The density of states near the Fermi level, substitution energy and distance to the site's neighbours of phosphorus-doped crystals

I ran rev-vdW-DF2 calculations in Quantum ESPRESSO for 7 phosphorus-doped crystals, and the table below gives the density of states near the Fermi level, substitution energy and distance to the site's neighbours that came out of them.

```
crystal     crystal structure                     defect  DOS within 0.4 eV of the Fermi level (states/eV per atom)  substitution energy (eV)  mean distance to neighbours (Å)
TaWSe4                  P-6m2  P-doped, cell of 24 atoms                                                       0.38                     1.296                            2.440
TiMoTe3Se                P3m1  P-doped, cell of 24 atoms                                                       0.50                     0.972                            2.431
Pt3Se5S                    Cm  P-doped, cell of 27 atoms                                                       0.26                     0.223                            2.422
TiPtTe2Se2                 Pm  P-doped, cell of 24 atoms                                                       0.29                     0.870                            2.455
TiMoTe2S2                P3m1  P-doped, cell of 24 atoms                                                       0.53                     1.323                            2.431
Nb2CS2                   R-3m  P-doped, cell of 35 atoms                                                       0.29                     1.645                            2.544
TaWS4                   P-6m2  P-doped, cell of 24 atoms                                                       0.35                     2.188                            2.461
```

The largest distance to the site's neighbours belongs to P-doped Nb2CS2 and the smallest distance to the site's neighbours belongs to P-doped Pt3Se5S, with values of 2.544 Å and 2.422 Å. The substitution energy follows the distance to the site's neighbours fairly well, in the sense that crystals whose distance to the site's neighbours is larger mostly have a higher substitution energy too. P-doped TiPtTe2Se2 and P-doped TiMoTe2S2 go against the trend. With a distance to the site's neighbours of 2.455 Å, P-doped TiPtTe2Se2 lies above P-doped TiMoTe2S2 at 2.431 Å, while its substitution energy is lower, at 0.870 eV against 1.323 eV. If you separate out the 4 crystals that contain selenium, their mean distance to the site's neighbours is 2.437 Å, against 2.479 Å for the remaining ones. All defects here are neutral, with energies given for atoms exchanged with the pure elements.